A table of crystals that contain scandium and their bulk modulus and entropy at 298 K

For a first look at crystals that contain scandium, the table shows the bulk modulus and entropy at 298 K of 7 of them, as calculated with PET-OMAD-S in UPET. Unlike the other columns, the mean atomic mass is not calculated from the crystal structure but from the formula alone.

| crystal | bulk modulus (GPa) | entropy at 298 K (J/(K·mol of atoms)) | mean atomic mass (u) |
|---|---|---|---|
| Sc2BiSb (P4/mmm) | 68 | 37.9 | 105.2 |
| Sc3In (Cu3Au type) | 59 | 35.2 | 62.4 |
| ScPtSb (half-Heusler) | 110 | 35.2 | 120.6 |
| ScNi (CsCl type) | 111 | 34.4 | 51.8 |
| ScNi2Si2 (I4/mmm) | 147 | 24.6 | 43.7 |
| Sc2Si2O7 (C2/m) | 164 | 15.2 | 23.5 |
| MgScB4 (Pmmm) | 164 | 11.4 | 18.8 |

The entropy at 298 K and the bulk modulus tend to move in opposite directions: where the entropy at 298 K is higher, the bulk modulus is mostly lower. Here is one case that does not fit: the entropy at 298 K is 37.9 J/(K·mol of atoms) for Sc2BiSb and 35.2 J/(K·mol of atoms) for Sc3In, while the bulk modulus is 68 GPa for Sc2BiSb and 59 GPa for Sc3In, so Sc2BiSb has the higher bulk modulus of the two.